Table entries give the Poisson's ratio, shear modulus and bulk modulus for 9 crystals of space group Cmmm. These values come from PET-MAD-S 1.6 calculations carried out in UPET 0.3.1. Mean atomic masses are taken from the formula of each crystal.

<table>
<tr><th>crystal</th><th>Poisson's ratio</th><th>shear modulus (GPa)</th><th>bulk modulus (GPa)</th><th>mean atomic mass (u)</th></tr>
<tr><td>Nb3Cu</td><td>0.3635</td><td>44</td><td>145.97</td><td>85.57</td></tr>
<tr><td>Al2CuRu</td><td>0.2395</td><td>100</td><td>158.28</td><td>54.64</td></tr>
<tr><td>CaZn2Cu3</td><td>0.2980</td><td>38</td><td>82.28</td><td>60.25</td></tr>
<tr><td>TiSO4</td><td>0.2934</td><td>83</td><td>172.26</td><td>23.99</td></tr>
<tr><td>NbW3</td><td>0.2855</td><td>100</td><td>199.44</td><td>161.11</td></tr>
<tr><td>CsPbCl2F</td><td>0.2841</td><td>12</td><td>23.10</td><td>86.00</td></tr>
<tr><td>WMoS2O2</td><td>0.3030</td><td>95</td><td>209.61</td><td>62.65</td></tr>
<tr><td>YAg2Te2F</td><td>0.3074</td><td>21</td><td>46.53</td><td>96.47</td></tr>
<tr><td>ZnPb3Te4</td><td>0.2980</td><td>19</td><td>41.23</td><td>149.67</td></tr>
</table>

Knowing the Poisson's ratio of a crystal in this table says little about its shear modulus.